### Table of bulk modulus, elastic constant C13, density and volume per atom for crystals that contain tin

The table below lists bulk modulus, elastic constant C13, density and volume per atom for 12 crystals that contain tin, calculated with PBEsol in CP2K.

```
crystal  structure  bulk modulus (GPa)  C13 (GPa)  density (g/cm³)  volume per atom (Å³)
Ti3SnS8        P-4                  18      16.59             2.91                24.677
SrSnPCl        R3m                  24      13.86             3.90                29.027
BaSnPCl        R3m                  25      15.50             4.27                31.344
SiSn         P-3m1                  50      35.46             4.43                27.512
GeSnS2      P4/mmm                  63      13.86             4.79                22.141
SrPtSn3       I4mm                  65      55.57             7.90                26.853
Si5Sn         P3m1                  76      37.54             3.17                22.600
Si7Sn        P-4m2                  82      54.91             2.98                21.956
CaSnO3         R-3                 121      69.49             4.98                13.795
RuSn2       I4/mcm                 123      83.70             9.30                20.157
ZnSnN2        P3m1                 129      70.32             6.30                13.983
GeSnC6       P-42m                 227     123.24             5.74                 9.523
```

Bulk modulus and elastic constant C13 tend to rise together: where bulk modulus is higher, elastic constant C13 is usually higher. GeSnS2 and Ti3SnS8 do not fit this pattern. Bulk modulus is higher for GeSnS2 (63 GPa against 18 GPa), while its elastic constant C13 is lower (13.86 GPa against 16.59 GPa).